### Maximum shift of a host atom and defect formation energy of fluorine interstitials: calculated values

Calculations with SevenNet-l3i5 in SevenNet gave the maximum shift of a host atom and defect formation energy for 14 fluorine interstitials, which are tabulated below.

```
crystal    crystal structure                                                                      defect  max. shift of a host atom (Å)  defect formation energy (eV)
Cu3N               ReO3 type                                            F interstitial, cell of 33 atoms                           0.09                          -2.1
LiMgN                   Imm2   F interstitial, −2.4% biaxial strain in the (110) plane, cell of 25 atoms                           0.10                          -1.9
SiC                 wurtzite                                            F interstitial, cell of 49 atoms                           0.13                           1.3
AlF3                    R-3c                                            F interstitial, cell of 33 atoms                           0.15                           6.2
AlGa3P4                P-4m2                                            F interstitial, cell of 33 atoms                           0.24                          -2.3
Ge3N4                 P6_3/m                                            F interstitial, cell of 29 atoms                           0.32                          -0.6
BaMg2Bi2               P-3m1  F interstitial, +1.5% biaxial strain in the (0001) plane, cell of 31 atoms                           0.33                          -4.1
Sc4InN5                 R-3m                                            F interstitial, cell of 31 atoms                           0.34                          -0.3
MgZnO2                P4/mmm                                            F interstitial, cell of 33 atoms                           0.57                           1.0
Hf2SiGeO8                I-4                                            F interstitial, cell of 25 atoms                           0.62                           1.2
MgCd4O5                 Immm                                            F interstitial, cell of 31 atoms                           0.64                          -0.5
Si                  I4_1/amd   F interstitial, −0.8% biaxial strain in the (001) plane, cell of 33 atoms                           0.66                          -1.0
Hf3NbO8                 Pmm2                                            F interstitial, cell of 25 atoms                           0.80                          -2.8
Rb2IrF6                P-3m1                                            F interstitial, cell of 28 atoms                           0.99                          -1.0
```

The highest defect formation energy in the table was found for the F interstitial in AlF3, at 6.2 eV, and the lowest for the F interstitial in BaMg2Bi2, at -4.1 eV. No clear relation between the defect formation energy and the maximum shift of a host atom was found in this table.